Electron affinity, ionisation energy and minimum direct gap of films that contain oxygen

For 10 films that contain oxygen, the table gives electron affinity, ionisation energy and minimum direct gap as calculated with TPSS in VASP. The crystal structures come from an earlier relaxation with PBEsol.

| crystal | crystal structure | film | electron affinity (eV) | ionisation energy (eV) | minimum direct gap (eV) |
|---|---|---|---|---|---|
| SiO2(0001) | P3_221 | 5.5 Å | 4.55 | 8.295 | 3.85 |
| AlCoO3(0001) | R-3 | 8.6 Å | 5.41 | 7.052 | 1.66 |
| HfTiO4(010) | P2_12_12 | 7.6 Å | 3.73 | 6.478 | 2.75 |
| SnSiO4(100) | Pmn2_1 | 7.4 Å | 5.70 | 6.459 | 0.76 |
| TiO2(001) | Pnma | 4.5 Å | 4.02 | 6.371 | 2.35 |
| ZrO2(100) | P4_2/nmc | 7.2 Å | 2.20 | 5.843 | 3.69 |
| TiSiN2O(010) | Cc | 8.7 Å | 3.25 | 5.082 | 1.83 |
| BaSrZr2O6(100) | I-42m | 5.8 Å | 1.17 | 5.066 | 4.01 |
| Na3AgO2(111) | – | 13 Å, Ag at the surface | 3.96 | 4.219 | 0.26 |
| Sr2TiO4(001) | I4/mmm | 6.3 Å | 1.91 | 3.963 | 2.17 |

The ionisation energy ranges from 3.963 eV for Sr2TiO4(001) to 8.295 eV for SiO2(0001). A higher ionisation energy tends to go with a larger electron affinity.

Against this tendency, ZrO2(100) has a higher ionisation energy than Na3AgO2(111) (5.843 eV against 4.219 eV) and yet a smaller electron affinity (2.20 eV against 3.96 eV). SiO2(0001) is a further exception: its ionisation energy is higher than that of SnSiO4(100) (8.295 eV against 6.459 eV), yet its electron affinity is smaller (4.55 eV against 5.70 eV). TiSiN2O(010) and BaSrZr2O6(100) have nearly the same ionisation energy, 5.082 eV and 5.066 eV, but clearly different electron affinities, 3.25 eV and 1.17 eV.